## Comparing mean nearest-neighbour distance and formation energy across crystals that contain titanium

The table lists 12 crystals that contain titanium together with their mean nearest-neighbour distance and formation energy. All values were calculated with PBEsol in the unnamed code.

```
crystal,structure,mean nearest-neighbour distance (Å),formation energy (eV/atom)
LaTiO3,I4/mcm,2.09,-3.32
TiMnO4,Pmn2_1,1.91,-2.38
Cs4TiGeCl12,R-3m,2.61,-1.72
Zr2Ti2NbWN6,P3m1,2.16,-1.47
TiW2SnS8,C2/m,2.41,-0.73
Ti3Co4Ag,R-3m,2.44,-0.28
TiNbAl2Co8,R3m,2.43,-0.25
TiMo2SnTe8,C2/m,2.74,-0.23
TiAl5,R-3c,2.74,-0.21
TiTaAlW,F-43m,2.75,-0.13
Ti3NbCu2,P4/mmm,2.67,-0.02
Ti2Nb,Cmcm,2.73,0.09
```

The formation energy is highest for Ti2Nb (0.09 eV/atom) and lowest for LaTiO3 (-3.32 eV/atom). The formation energy and the mean nearest-neighbour distance tend to move together. A crystal with a higher formation energy usually has a larger mean nearest-neighbour distance as well. The tendency does not hold everywhere. Take Ti3NbCu2 and TiMo2SnTe8. The formation energy of Ti3NbCu2 is -0.02 eV/atom and that of TiMo2SnTe8 is -0.23 eV/atom, so Ti3NbCu2 has the higher formation energy. Even so, the mean nearest-neighbour distance of Ti3NbCu2 is smaller than that of TiMo2SnTe8, 2.67 Å compared with 2.74 Å.